## Crystals that contain barium compared by effective electron mass, mean nearest-neighbour distance, density and band gap

The table lists effective electron mass, mean nearest-neighbour distance, density and band gap for 8 crystals that contain barium, all computed with PBE in VASP.

| crystal | electron mass (mₑ) | mean nearest-neighbour distance (Å) | density (g/cm³) | band gap (eV) |
|---|---|---|---|---|
| BaPtF6 (R-3) | 2.632 | 2.0511 | 5.073 | 2.54 |
| Ba2SrZr2SnO9 (P3m1) | 0.825 | 2.2615 | 6.049 | 3.88 |
| BaTeO4 (I4_1/a) | 0.506 | 2.0080 | 5.103 | 2.51 |
| BaSrAs4O12 (P2/m) | 0.456 | 1.9546 | 4.857 | 3.14 |
| BaNbSbO6 (P312) | 0.643 | 2.0949 | 5.063 | 2.41 |
| BaSr2Zr3O9 (P-3m1) | 0.511 | 2.2584 | 5.483 | 3.25 |
| BaTi2O5 (C2/m) | 0.861 | 1.9890 | 4.976 | 1.87 |
| BaSrIn2O5 (Cm) | 0.267 | 2.2139 | 5.806 | 0.95 |

At 2.2615 Å, the mean nearest-neighbour distance of Ba2SrZr2SnO9 is the largest here. The mean nearest-neighbour distance of BaSrAs4O12, 1.9546 Å, is the smallest. Crystals with a higher density mostly have a larger mean nearest-neighbour distance too. Compare BaTeO4 and BaNbSbO6: the density of BaTeO4 is higher (5.103 g/cm³ against 5.063 g/cm³), while its mean nearest-neighbour distance is smaller (2.0080 Å against 2.0949 Å).